This page collects calculated density, minimum direct gap and formation energy for 10 crystals of four elements. The calculations were carried out in VASP at the revTPSS level.

```
crystal             density (g/cm³)  minimum direct gap (eV)  formation energy (eV/atom)
LaScAl2O6 (Imm2)              5.362                     3.73                     −3.2969
Cs2NaAlH6 (Fm-3m)             3.452                     3.32                     −0.3314
Ca2NbAlO6 (Fm-3m)             4.261                     2.87                     −2.9361
Ga3In3WO12 (R3)               7.065                     2.29                     −1.7324
Ca2TaAlO6 (P4/mmm)            5.443                     2.23                     −3.0244
Ba2CaMoO6 (Fm-3m)             5.647                     2.19                     −2.7153
BaTi2PbO6 (I4mm)              7.055                     2.05                     −2.7550
KLaSn2O6 (P4/mmm)             6.192                     1.98                     −2.1780
CaMoPb2O6 (Fm-3m)             7.485                     1.77                     −1.7872
ZrTiSn2O6 (P4mm)              5.832                     1.71                     −2.3870
```

The density of CaMoPb2O6, 7.485 g/cm³, is the highest value in the table. At the other end, 3.452 g/cm³ is obtained for Cs2NaAlH6. When the crystals are compared by density, those with the higher values are mostly found to have a smaller minimum direct gap. An exception is found for Ga3In3WO12 and ZrTiSn2O6: the density of Ga3In3WO12 is higher (7.065 g/cm³ against 5.832 g/cm³), yet its minimum direct gap is larger (2.29 eV against 1.71 eV). Although the density is nearly the same for LaScAl2O6 (5.362 g/cm³) and Ca2TaAlO6 (5.443 g/cm³), their minimum direct gap is not: 3.73 eV for LaScAl2O6, 2.23 eV for Ca2TaAlO6. A mean density of 4.630 g/cm³ is found for the 4 crystals that contain aluminium, compared with 6.546 g/cm³ for the rest.